Listing of Poisson's ratio and electron–phonon coupling constant for crystals of space group P4/nmm

Below are 18 crystals of space group P4/nmm with their Poisson's ratio and electron–phonon coupling constant, each calculated in the unnamed plane-wave code using PBEsol.

```
crystal  Poisson's ratio  electron–phonon coupling λ
NiPtGe             0.407                        0.11
TaSiSb             0.220                        0.15
VSiGe              0.200                        0.23
ZrAg               0.308                        0.27
YTiSn              0.306                        0.30
LaGaRu             0.349                        0.31
ZrNiGe2            0.255                        0.32
ZrVN               0.249                        0.33
NaZnGe             0.274                        0.43
HfTiSi             0.297                        0.44
TiV2N              0.330                        0.47
ZrTiGe             0.345                        0.48
YTiGa              0.300                        0.49
HfNbN              0.285                        0.51
LaRuC              0.270                        0.77
NiIrGe             0.434                        0.77
NbWC               0.273                        0.89
TiS                0.281                        1.11
```

At the top in Poisson's ratio stands NiIrGe with 0.434, at the bottom VSiGe with 0.200. In this set, Poisson's ratios do not follow electron–phonon coupling constants in any clear way.